For 9 crystals of space group P4/mmm that contain gold, the density and lattice parameter a given below were calculated with r2SCAN+rVV10 using VASP 6.6.1.

| crystal | density (g/cm³) | a (Å) |
|---|---|---|
| AuPt | 20.068 | 2.8221 |
| CuAu | 15.018 | 2.8464 |
| AgAu | 14.788 | 2.8719 |
| NbAu3 | 16.410 | 2.9039 |
| TaAu3 | 18.515 | 2.9267 |
| InAu | 12.798 | 3.7337 |
| InNiAu2 | 14.463 | 4.0307 |
| InAu2Pd | 14.771 | 4.0740 |
| InCuAu2 | 14.123 | 4.1880 |

AuPt has the highest density in the table, 20.068 g/cm³, and InAu the lowest, 12.798 g/cm³. A higher density tends to go with a smaller lattice parameter a in this table. For TaAu3 and CuAu, the density is 18.515 g/cm³ and 15.018 g/cm³, and the lattice parameter a is 2.9267 Å and 2.8464 Å. Here the crystal with the higher density has the larger lattice parameter a, against the tendency. Averaged over the 4 crystals that contain indium, the density is 14.039 g/cm³. For the remaining crystals the mean is 16.960 g/cm³. The density hardly separates AgAu from InAu2Pd (14.788 g/cm³ and 14.771 g/cm³), while the lattice parameter a does: 2.8719 Å for AgAu, 4.0740 Å for InAu2Pd.